Bulk modulus, maximum zone-centre phonon frequency without LO shift, minimum optical phonon frequency and Young's modulus were calculated for 18 crystals that contain nickel with MACE-MPA-0 in MACE 0.3.16 and are collected below.

```
crystal                bulk modulus (GPa)  max. phonon at Γ, no LO shift (cm⁻¹)  min. optical phonon at Γ (cm⁻¹)  Young's modulus (GPa)
In2Ni3Bi2 (C2/m)                     62.2                                178.20                            53.52                   69.8
In4NiCu (I422)                       68.4                                174.23                            72.64                   64.0
In3CoNi2 (Cmmm)                      89.7                                211.58                            48.11                  111.3
Y3ScNi4Sb4 (P-43m)                   98.5                                208.92                            88.62                  143.7
Ni3Ag3Sn2 (P-6m2)                    99.9                                184.65                            68.59                   84.6
Ni2AuPb (Heusler)                   117.9                                135.82                            95.49                   47.8
ErNiCuSi2 (I-4m2)                   123.9                                409.68                           119.96                  170.3
Zr2HfNiSi4 (Pm)                     128.7                                395.14                            90.24                  142.6
Zr2NiPt (P2_1/m)                    134.0                                181.05                            60.50                  113.0
ScNiAs (half-Heusler)               134.8                                258.97                           205.47                  174.9
NiIrSiGe (Pmm2)                     147.5                                282.22                            82.45                  104.3
CoNiCu2 (Cmmm)                      158.2                                261.89                            93.91                  178.0
Ni3PdPt4Si8 (Pm)                    163.3                                408.59                            58.10                  184.8
FeNi2Rh (P3m1)                      182.9                                264.77                            89.58                  196.7
NiPdPt (P3m1)                       199.8                                235.32                            73.78                  189.2
Fe3CoNi8 (C2/m)                     206.0                                273.76                           128.12                  260.7
Co2NiRh (P3m1)                      212.6                                250.14                           100.69                  254.5
Ni6Pt (C2/m)                        216.9                                256.31                           100.17                  236.6
```

Fe3CoNi8 has the highest Young's modulus in the table, 260.7 GPa. Ni2AuPb has the lowest, 47.8 GPa. In most rows a higher bulk modulus goes with a higher Young's modulus. NiIrSiGe and Y3ScNi4Sb4 go against the trend. Bulk modulus: 147.5 GPa and 98.5 GPa. Young's modulus: 104.3 GPa and 143.7 GPa, so the Young's modulus of NiIrSiGe is lower. Ni2AuPb and In3CoNi2 also go against the trend: Ni2AuPb has the higher bulk modulus (117.9 GPa vs. 89.7 GPa), but its Young's modulus is lower (47.8 GPa vs. 111.3 GPa). Mean Young's modulus: 81.7 GPa for the 3 crystals that contain indium, 165.4 GPa for the others.